Lattice parameter a and density across crystals of the Cu3Au type that contain antimony

The table below has 10 crystals of the Cu3Au type that contain antimony in it. The columns are lattice parameter a and density. None of it is measured. It all comes from PBE runs in VASP.

| crystal | a (Å) | density (g/cm³) |
|---|---|---|
| Si3Sb | 4.22 | 4.6 |
| ZrSb3 | 4.67 | 7.5 |
| SbS3 | 4.24 | 4.8 |
| MoSb3 | 4.53 | 8.3 |
| CuSb3 | 4.59 | 7.4 |
| Sb3Se | 4.68 | 7.2 |
| SnSb3 | 4.81 | 7.2 |
| Sb3S | 4.61 | 6.7 |
| OsSb3 | 4.48 | 10.3 |
| ZnSb3 | 4.67 | 7.0 |

For the lattice parameter a, the two ends are SnSb3 at 4.81 Å and Si3Sb at 4.22 Å. In this set of crystals, the lattice parameter a and the density don't show a clear connection.